The table lists the band gaps of 9 crystals that contain aluminium, which we calculate with HSEsol in VASP 6.6.1. All crystal structures are relaxed beforehand with rVV10. The mean atomic mass follows from the formula alone and is not a result of the calculations.

```
crystal    structure  mean atomic mass (u)  band gap (eV)
AlGaSbAs        P3m1                    73          0.000
AlGaSbP         P3m1                    62          0.000
AlGaSbN         P3m1                    58          0.000
AlSiPbH         P3m1                    66          0.000
CaAlSiH         P3m1                    24          0.831
SrAlSiH         P3m1                    36          1.067
BaAlSiH         P3m1                    48          1.094
Al4TeSeS2       P3m1                    47          1.306
AlB2PN2           Cm                    18          2.177
```

For the 3 crystals that contain gallium, we find a mean band gap of 0.000 eV. The remaining crystals average 1.079 eV. A higher mean atomic mass largely goes together with a smaller band gap, though not for every pair of crystals. The tendency does not hold for BaAlSiH and CaAlSiH. With a mean atomic mass of 48 u, BaAlSiH exceeds CaAlSiH (24 u) in this respect, but its band gap of 1.094 eV is larger than that of CaAlSiH, which is 0.831 eV.

Calculations of this kind do not show whether all of these crystals can be made, and some of them exist only on paper.